The following entries cover 12 crystals that contain germanium. Their band gap, density and volume per atom are calculated values, obtained with PBE+D3 in VASP 6.6.1.

| crystal | structure | band gap (eV) | density (g/cm³) | volume per atom (Å³) |
|---|---|---|---|---|
| SiGeS4 | I-4 | 2.21 | 2.75 | 23.018 |
| Li2GePbS4 | I-4 | 1.24 | 3.67 | 23.860 |
| Mg2Ge2SeC2S | Fmm2 | 0.51 | 3.88 | 17.587 |
| MgGeSeC | Pmm2 | 0.26 | 4.27 | 18.274 |
| MgGeN2 | P3m1 | 0.18 | 4.29 | 12.086 |
| GeSe2 | Ibam | 0.77 | 4.29 | 29.732 |
| SiGe9 | R3m | 0.00 | 4.83 | 23.448 |
| SiGeSn2 | P-4m2 | 0.00 | 4.89 | 28.716 |
| AlInGe | P6_3/mmc | 0.00 | 5.20 | 22.826 |
| GeSn | Pmma | 0.00 | 5.33 | 29.832 |
| GeO2 | rutile | 1.12 | 5.92 | 9.782 |
| GaInGe | P6_3/mmc | 0.00 | 6.15 | 23.145 |

- Among the entries, 3 crystals contain sulfur. Their mean band gap is 1.32 eV, while that of the others is 0.26 eV.
- On the whole, the density is lower where the band gap is larger.
- The tendency does not hold for GeO2 and MgGeN2. With a band gap of 1.12 eV, GeO2 exceeds MgGeN2 (0.18 eV), while its density of 5.92 g/cm³ is higher than the 4.29 g/cm³ of MgGeN2.

Such calculations leave open whether each of these crystals can be made, and some of them exist only on paper.